### Calculated volume per atom, bulk modulus and Young's modulus of crystals that contain titanium

Listed below are the volume per atom, bulk modulus and Young's modulus of 12 crystals that contain titanium. None of the values is taken from experiment: each was calculated with MACE-MPA-0, with MACE used for the runs.

| crystal | structure | volume per atom (Å³) | bulk modulus (GPa) | Young's modulus (GPa) |
|---|---|---|---|---|
| TiWTe8 | P422 | 29.12 | 37 | 53.74 |
| HfTiSi4 | Amm2 | 15.23 | 150 | 261.57 |
| Ti3Ir3Si2Ge | P-6 | 14.78 | 208 | 235.99 |
| Ti4AlInO2 | P-6m2 | 13.63 | 156 | 182.42 |
| TiAlNiCu | F-43m | 13.21 | 150 | 157.71 |
| Ti3Co7Mo3 | R3m | 12.87 | 186 | 176.70 |
| LiLaTi2O6 | P4/mmm | 11.86 | 190 | 226.47 |
| YbLaTi2O6 | P4/mmm | 11.85 | 184 | 210.94 |
| HfTi2MoO8 | C2/m | 11.62 | 209 | 224.92 |
| TiV2C2 | R-3m | 10.66 | 263 | 331.05 |
| HfTi6C2N5 | R3m | 10.09 | 268 | 430.85 |
| Ti2MnB6 | R-3m | 8.15 | 237 | 505.96 |

The highest bulk modulus in the table is found for HfTi6C2N5, at 268 GPa, and the lowest bulk modulus for TiWTe8, at 37 GPa. The bulk modulus and the volume per atom are seen to move in opposite directions in most cases, so that crystals with a higher bulk modulus tend to show a smaller volume per atom. If Ti3Ir3Si2Ge is compared with YbLaTi2O6, the tendency is seen to be reversed. The bulk modulus of Ti3Ir3Si2Ge (208 GPa) is higher than that of YbLaTi2O6 (184 GPa), whereas its volume per atom (14.78 Å³) is larger than that of YbLaTi2O6 (11.85 Å³).